**Calculated density, electronic permittivity and mean nearest-neighbour distance of crystals of space group Pmn2_1**

The 6 crystals of space group Pmn2_1 in the table below were calculated with PBEsol in Quantum ESPRESSO 7.5, and for each we give the density, electronic permittivity and mean nearest-neighbour distance.

| crystal | density (g/cm³) | electronic relative permittivity | mean nearest-neighbour distance (Å) |
|---|---|---|---|
| AlHO2 | 3.554 | 3.262 | 1.36 |
| GaInS2 | 4.845 | 9.999 | 2.38 |
| Al2AsP | 3.070 | 9.020 | 2.39 |
| InHO2 | 6.233 | 4.277 | 1.43 |
| AgAsF4 | 5.538 | 3.687 | 2.07 |
| GaHO2 | 5.456 | 4.006 | 1.38 |

At the top end of the electronic permittivity values sits GaInS2 with 9.999. At the bottom end is AlHO2 with 3.262. Broadly, where the electronic permittivity is higher, the mean nearest-neighbour distance is larger too. One departure concerns GaInS2 and Al2AsP. With 9.999, GaInS2 has a higher electronic permittivity than Al2AsP with 9.020, but its mean nearest-neighbour distance is smaller: 2.38 Å compared with 2.39 Å.